For 12 crystals of space group Cm that contain sulfur, mean nearest-neighbour distance and longitudinal speed of sound were calculated with PET-OMAD-S using UPET. The results are listed below.

| crystal | mean nearest-neighbour distance (Å) | longitudinal speed of sound (km/s) |
|---|---|---|
| Zn5CdTeSe3S2 | 2.408 | 4.27 |
| BiSb3Te4S2 | 2.837 | 2.69 |
| GaInS3 | 2.396 | 4.51 |
| Hg4TeSe2S | 2.619 | 2.86 |
| ZnCd4S5 | 2.443 | 4.30 |
| Cd2Hg6SeS7 | 2.542 | 3.29 |
| Cu2SnS3 | 2.288 | 4.39 |
| MgZn4HgSe2S4 | 2.372 | 4.40 |
| MgZn2CdSeS3 | 2.388 | 4.74 |
| Mg2Cd2Se3S | 2.531 | 3.99 |
| LiGaSeS | 2.293 | 4.02 |
| Mg2ZnCdSeS3 | 2.405 | 4.80 |

Mg2ZnCdSeS3 has the highest longitudinal speed of sound, 4.80 km/s, and BiSb3Te4S2 the lowest, 2.69 km/s. Mean nearest-neighbour distance and longitudinal speed of sound tend to move in opposite directions: where mean nearest-neighbour distance is larger, longitudinal speed of sound is usually lower. Compare Mg2ZnCdSeS3 and Cu2SnS3: Mg2ZnCdSeS3 has the larger mean nearest-neighbour distance (2.405 Å, 2.288 Å), yet its longitudinal speed of sound of 4.80 km/s is higher than that of Cu2SnS3, 4.39 km/s. GaInS3 and LiGaSeS also break the tendency. GaInS3 has the larger mean nearest-neighbour distance of the two, 2.396 Å against 2.293 Å, but its longitudinal speed of sound of 4.51 km/s is higher than the 4.02 km/s of LiGaSeS.